Calculations with PBEsol in GPAW with local orbitals gave the minimum direct gap and surface energy of 10 films with (100) faces that contain oxygen. The table below shows the results.

| crystal | crystal structure | film | minimum direct gap (eV) | surface energy (J/m²) |
|---|---|---|---|---|
| ZrTiO4(100) | Pmn2_1 | 3.9 Å | 4.077 | 0.50 |
| ZrGeO4(100) | C2/m | 11.2 Å | 3.606 | 0.67 |
| TiO2(100) | I4_1/amd | 7.5 Å | 2.707 | 0.68 |
| MgAs2O6(100) | P4_2/mnm | 6.7 Å | 2.039 | 0.73 |
| ZnO(100) | P4_2/mnm | 5.5 Å | 1.409 | 0.80 |
| TiSiO4(100) | Cmmm | 9.4 Å | 0.579 | 1.07 |
| ScInO3(100) | C2/m | 17.2 Å | 2.130 | 1.12 |
| MgTa2O6(100) | P4_2/mnm | 4.7 Å | 3.293 | 1.30 |
| HfO2(100) | P4_2/nmc | 7.1 Å | 3.674 | 1.50 |
| SiO2(100) | Pna2_1 | 10.2 Å | 2.528 | 2.02 |

The surface energy of SiO2(100) is 2.02 J/m². This is the highest value in the table. The surface energy of ZrTiO4(100) is the lowest, at 0.50 J/m². In this table, the surface energy and the minimum direct gap show no clear relation. The 3 crystals that contain titanium have a mean surface energy of 0.75 J/m². The others have a mean of 1.16 J/m².